The formation energy, elastic constant C13, Young's modulus and bulk modulus reported here for 11 crystals that contain lithium are calculated values. They were obtained with UPET, using PET-MAD-S 1.6.

| crystal | formation energy (eV/atom) | C13 (GPa) | Young's modulus (GPa) | bulk modulus (GPa) |
|---|---|---|---|---|
| LiMgC12 (P6/mmm) | 0.0185 | -9.63 | 228 | 141 |
| Ca4Li2ZnCd (R-3m) | -0.1787 | 12.20 | 40 | 26 |
| NaLiBr2 (P4/mmm) | -1.8460 | 12.18 | 37 | 24 |
| Li6Mg5Al (P3m1) | -0.0572 | 11.47 | 37 | 29 |
| Li3SI (R3) | -1.4479 | 16.26 | 35 | 25 |
| LiInSe2 (P3m1) | -0.9732 | 15.02 | 35 | 31 |
| LiCuHBr (R3m) | -0.5423 | 18.22 | 32 | 31 |
| LiBi (P4/mmm) | -0.4127 | 19.82 | 32 | 36 |
| LiBiCl6 (R-3) | -0.9928 | 10.34 | 25 | 15 |
| Li2HgPbTe4 (I-42m) | -0.5339 | 21.74 | 23 | 26 |
| Li2PbSbP (P4mm) | -0.1914 | 26.89 | 22 | 37 |

The formation energies and bulk moduli in the table are broadly correlated: crystals with a higher formation energy mostly show a higher bulk modulus. One deviation from the trend is found when Ca4Li2ZnCd is compared with LiInSe2: with a higher formation energy (-0.1787 eV/atom against -0.9732 eV/atom), Ca4Li2ZnCd nevertheless has a bulk modulus that is lower (26 GPa against 31 GPa). The tendency is also not followed by Li6Mg5Al and LiBi. A higher formation energy is computed for Li6Mg5Al (-0.0572 eV/atom) than for LiBi (-0.4127 eV/atom), whereas the bulk modulus of Li6Mg5Al, 29 GPa, is lower than that of LiBi, 36 GPa.